Calculated mean nearest-neighbour distance and formation energy of crystals of three elements

For 13 crystals of three elements, the mean nearest-neighbour distance and formation energy were obtained from PBE+D3(BJ) calculations carried out with VASP, and the results are collected in the following table.

| crystal | structure | mean nearest-neighbour distance (Å) | formation energy (eV/atom) |
|---|---|---|---|
| TaBiS4 | P2/m | 2.506 | -0.7271 |
| HgPbO2 | Pmma | 2.372 | -0.6207 |
| ZrTiTe4 | P2/m | 2.792 | -0.7793 |
| NbAsS4 | Cm | 2.389 | -0.5061 |
| MoSeS | P-3m1 | 2.444 | -0.8338 |
| GeSnSe4 | P-1 | 2.616 | -0.2420 |
| GaCuBr4 | P2/m | 2.563 | -0.7316 |
| Al4Se3S | Pm | 2.400 | -0.7154 |
| Nb2SeS3 | P-3m1 | 2.485 | -1.0801 |
| Ru2I3Br3 | Amm2 | 2.579 | -0.4476 |
| Ge3SeS5 | P3m1 | 2.435 | -0.3028 |
| Mg2CdCl6 | P-31m | 2.526 | -1.7201 |
| MgTiO3 | P4mm | 1.881 | -2.7875 |

The formation energy is highest for GeSnSe4, with -0.2420 eV/atom, and lowest for MgTiO3, with -2.7875 eV/atom. No clear relation between the formation energy and the mean nearest-neighbour distance appears in this table.